Results for crystals that contain hydrogen: band gaps

The table lists the band gaps of 15 crystals that contain hydrogen, calculated with r2SCAN in VASP. All calculations use structures previously relaxed with PBE+D3(BJ). The mean atomic mass comes from the chemical formula, not from the calculations.

| crystal | structure | band gap (eV) | mean atomic mass (u) |
|---|---|---|---|
| MgH2O2 | P-3m1 | 5.3 | 11.66 |
| MgAl2H8 | P-3m1 | 5.2 | 7.85 |
| ZrP2H2O6 | P-3m1 | 4.8 | 22.83 |
| LiP2HO6 | R32 | 3.8 | 16.59 |
| AsHO3 | R-3 | 3.3 | 24.79 |
| ZnH2O2 | P-3m1 | 3.0 | 19.88 |
| HgH4C4N2Cl2 | C2/m | 2.6 | 27.04 |
| AuBiH4O4 | P2/m | 2.5 | 47.40 |
| LiAs2HO6 | R32 | 1.3 | 25.38 |
| TiH2Br2 | Cmmm | 0.6 | 41.94 |
| AsHSe3 | R-3 | 0.0 | 62.57 |
| CuBiH4O4 | P2/m | 0.0 | 34.06 |
| LiHN2O6 | R32 | 0.0 | 13.20 |
| AsHS3 | R-3 | 0.0 | 34.42 |
| AsTe3H | R-3 | 0.0 | 91.75 |

Split by whether they contain arsenic, the crystals differ in mean band gap: 0.9 eV for those 5, 2.8 eV for the others. In most pairs, the crystal with the larger band gap has the lower mean atomic mass. The tendency fails for HgH4C4N2Cl2 and LiHN2O6. Although HgH4C4N2Cl2 has the larger band gap, 2.6 eV against 0.0 eV, its mean atomic mass of 27.04 u is higher than the 13.20 u of LiHN2O6.